### Computed maximum shift of a host atom, defect formation energy and outward shift of the neighbours across point defects in crystals that contain silicon

For 9 point defects in crystals that contain silicon, the maximum shift of a host atom, defect formation energy and outward shift of the neighbours shown below come from calculations with PET-OMAD-S, run in UPET 0.3.1.

\begin{tabular}{lrrrrr}
\hline
crystal & crystal structure & defect & max. shift of a host atom (Å) & defect formation energy (eV) & mean outward shift of neighbours (Å) \\
\hline
ZrTaSi2 & R-3m & Zr vacancy, cell of 27 atoms & 0.549 & 2.49 & -0.41 \\
HfTiSi4 & Amm2 & Si-on-Hf antisite, cell of 30 atoms & 0.167 & 3.76 & -0.04 \\
SiGe5Sn2 & R3m & Ge-on-Sn antisite (next to 4 Ge), cell of 32 atoms & 0.127 & -0.12 & -0.12 \\
SiC & P6\_3mc & C-on-Si antisite (site 2 of 3), cell of 48 atoms & 0.224 & 3.13 & -0.19 \\
TiFe4Si3 & P4/mmm & Si-on-Ti antisite, cell of 32 atoms & 0.047 & 0.78 & -0.05 \\
SiGe3 & R3m & Si-on-Ge antisite (next to 3 Ge and 1 Si), cell of 28 atoms & 0.039 & -0.03 & -0.04 \\
Si3GeSnC3 & P3m1 & Ge vacancy, cell of 31 atoms & 0.444 & -0.77 & -0.40 \\
Si2Ge & Cm & Si-on-Ge antisite (site 3 of 4), cell of 36 atoms & 0.036 & -0.05 & -0.03 \\
Pt4SiGe & C2/m & Pt-on-Ge antisite, cell of 24 atoms & 0.103 & 2.53 & 0.08 \\
\hline
\end{tabular}

- The Zr vacancy in ZrTaSi2 tops the list for maximum shift of a host atom with 0.549 Å, while the Si-on-Ge antisite in Si2Ge comes last with 0.036 Å.
- Where the outward shift of the neighbours is larger, the maximum shift of a host atom is mostly smaller.
- The tendency has exceptions, among them the Pt-on-Ge antisite in Pt4SiGe and the Si-on-Ge antisite in SiGe3. Although the outward shift of the neighbours of the Pt-on-Ge antisite in Pt4SiGe is larger, at 0.08 Å against -0.04 Å, its maximum shift of a host atom is larger: 0.103 Å against 0.039 Å.

Only neutral defects are considered, and the energies count atoms as exchanged with the pure elements.